Below are the band gap and ionisation energy of 10 films that contain barium. Each value comes from a PBEsol calculation carried out in the unnamed plane-wave code.

| crystal | crystal structure | film | band gap (eV) | ionisation energy (eV) |
|---|---|---|---|---|
| Ba2CuP2S2O6(001) | – | 13 Å, S at the surface | 0.181 | 6.43 |
| Ba6Sr5Ca4S15(100) | – | 11 Å, Ca at the surface | 1.543 | 4.29 |
| BaTiS4(001) | C2/c | 11.1 Å | 1.196 | 5.21 |
| BaNiF6(11-20) | R-3m | 3.7 Å | 1.310 | 8.03 |
| Ra4Ba6Sr5S15(100) | – | 11 Å, Ra at the surface | 1.724 | 3.62 |
| BaCl2(10-10) | P-62m | 6.9 Å | 5.234 | 7.53 |
| BaO(001) | rock salt | 8.2 Å | 2.077 | 3.11 |
| Ba6Sr5Pb4S15(100) | – | 11 Å, Pb at the surface | 1.071 | 4.79 |
| BaSe(110) | rock salt | 6.9 Å | 1.063 | 3.55 |
| BaFe2Se3(001) | Pnma | 4.5 Å | 0.207 | 4.76 |

The highest ionisation energy belongs to BaNiF6(11-20) (8.03 eV) and the lowest to BaO(001) (3.11 eV). For these crystals, there is no evident connection between the ionisation energy and the band gap.